Effective electron mass and band gap of crystals that contain silicon

This table holds calculated effective electron mass and band gap for 15 crystals that contain silicon. The method was rSCAN, run in VASP. One column is different: the mean atomic mass is taken from the formula, not from the calculations. A calculation cannot show that a crystal can be made. Some of those listed exist only on paper.

<table>
<tr><th>crystal</th><th>structure</th><th>electron mass (mₑ)</th><th>mean atomic mass (u)</th><th>band gap (eV)</th></tr>
<tr><td>SiCO4</td><td>P2_1</td><td>0.55</td><td>17.3</td><td>7.3</td></tr>
<tr><td>SiO2</td><td>R32</td><td>0.57</td><td>20.0</td><td>6.3</td></tr>
<tr><td>SiO2</td><td>I-42d</td><td>0.55</td><td>20.0</td><td>6.5</td></tr>
<tr><td>Si3GeO8</td><td>C2/m</td><td>0.47</td><td>23.7</td><td>4.8</td></tr>
<tr><td>Mg2SiGeO6</td><td>C2/m</td><td>0.38</td><td>24.5</td><td>4.5</td></tr>
<tr><td>V2Si2O7</td><td>Fd-3m</td><td>1.49</td><td>24.5</td><td>1.5</td></tr>
<tr><td>SiGeO4</td><td>P2_1</td><td>0.53</td><td>27.5</td><td>5.2</td></tr>
<tr><td>MgSiP2</td><td>I-42d</td><td>0.35</td><td>28.6</td><td>1.6</td></tr>
<tr><td>Si2GeSnO8</td><td>Pmmm</td><td>0.32</td><td>31.3</td><td>3.2</td></tr>
<tr><td>Zr3Si5C8</td><td>P-4</td><td>0.50</td><td>31.9</td><td>0.7</td></tr>
<tr><td>SnSiO4</td><td>C2</td><td>0.61</td><td>35.1</td><td>3.2</td></tr>
<tr><td>SnSiO4</td><td>P2_1</td><td>0.57</td><td>35.1</td><td>3.8</td></tr>
<tr><td>HfSi3Ge2N8</td><td>C2</td><td>0.45</td><td>37.1</td><td>2.5</td></tr>
<tr><td>HfNiSi</td><td>half-Heusler</td><td>0.64</td><td>88.4</td><td>0.8</td></tr>
<tr><td>VIrSi</td><td>half-Heusler</td><td>0.38</td><td>90.4</td><td>0.5</td></tr>
</table>

These crystals show no clear relation between effective electron mass and band gap. The effective electron mass ranges from 0.32 mₑ for Si2GeSnO8 to 1.49 mₑ for V2Si2O7.